Computed lattice parameter c, elastic constant C44, mean nearest-neighbour distance and shear modulus, crystals of space group I-4m2 that contain nitrogen

The table lists the lattice parameter c, elastic constant C44, mean nearest-neighbour distance and shear modulus of 6 crystals of space group I-4m2 that contain nitrogen, calculated with LDA in CP2K.

<table>
<tr><th>crystal</th><th>c (Å)</th><th>C44 (GPa)</th><th>mean nearest-neighbour distance (Å)</th><th>shear modulus (GPa)</th></tr>
<tr><td>Al2InAs2N</td><td>15.405</td><td>42</td><td>2.237</td><td>37.5</td></tr>
<tr><td>Al2InP2N</td><td>15.129</td><td>54</td><td>2.187</td><td>47.2</td></tr>
<tr><td>Al3P2N</td><td>14.835</td><td>72</td><td>2.147</td><td>59.2</td></tr>
<tr><td>Sc2AlN3</td><td>14.023</td><td>72</td><td>1.993</td><td>55.4</td></tr>
<tr><td>AlGa2N3</td><td>13.257</td><td>165</td><td>1.908</td><td>115.1</td></tr>
<tr><td>B3PN2</td><td>11.780</td><td>308</td><td>1.659</td><td>266.4</td></tr>
</table>

For most crystals, the higher the elastic constant C44, the higher the shear modulus. The highest shear modulus belongs to B3PN2 with 266.4 GPa, the lowest shear modulus to Al2InAs2N with 37.5 GPa.